Calculated net spin moment per atom and mean nearest-neighbour distance for crystals that contain oxygen

The table below gives the net spin moment per atom and mean nearest-neighbour distance of 8 crystals that contain oxygen, calculated with PBE in the unnamed plane-wave code.

| crystal | net moment per atom (μB) | mean nearest-neighbour distance (Å) |
|---|---|---|
| FeHO2 (C2/c) | 0.00 | 1.572 |
| HfV3O8 (Pm) | 0.25 | 1.816 |
| Sc2AlRuO6 (I4/m) | 0.10 | 1.935 |
| HfV2MoO8 (P2) | 0.33 | 1.957 |
| NaCo5O3F5 (Cm) | 1.07 | 1.976 |
| GdTaO4 (P2/c) | 1.17 | 1.995 |
| Sr2TiRuO6 (I4/m) | 0.20 | 2.107 |
| Ba2NaOsO6 (Fm-3m) | 0.06 | 2.147 |

In terms of mean nearest-neighbour distance, Ba2NaOsO6 (2.147 Å) and FeHO2 (1.572 Å) mark the two ends of the range. Within this set, knowing the mean nearest-neighbour distance of a crystal says little about its net spin moment per atom. Although the mean nearest-neighbour distance of HfV2MoO8 (1.957 Å) is close to that of NaCo5O3F5 (1.976 Å), their net spin moments per atom differ markedly: 0.33 μB against 1.07 μB.